Table of lattice parameter a, minimum optical phonon frequency, density and formation energy for crystals with the cubic Laves structure

For 7 crystals with the cubic Laves structure, the lattice parameter a, minimum optical phonon frequency, density and formation energy given here come from PET-MAD-S 1.6 calculations run in UPET.

```
crystal  a (Å)  min. optical phonon at Γ (cm⁻¹)  density (g/cm³)  formation energy (eV/atom)
ScAl2     7.53                              195            3.074                      −0.538
YAl2      7.87                              145            3.900                      −0.585
HfZn2     7.26                               98           10.737                      −0.271
LaAl2     8.16                               84            4.721                      −0.537
SrRh2     7.69                               74            8.581                      −0.295
Cu2Au     6.85                               39           13.405                       0.030
ZnAu2     7.66                              −62           13.568                       0.132
```

As a rule, though not strictly, densities and formation energies rise together in this table. The tendency does not hold for YAl2 and ScAl2. With a higher density (3.900 g/cm³ against 3.074 g/cm³), YAl2 still has a lower formation energy (−0.585 eV/atom against −0.538 eV/atom). Among these crystals, the highest density belongs to ZnAu2 and the lowest density to ScAl2. For the 3 crystals that contain aluminium, the mean density comes to 3.898 g/cm³, while the other crystals give 11.573 g/cm³.

Imaginary phonon frequencies appear in this table with a negative sign. A structure with such frequencies is not stable in this form.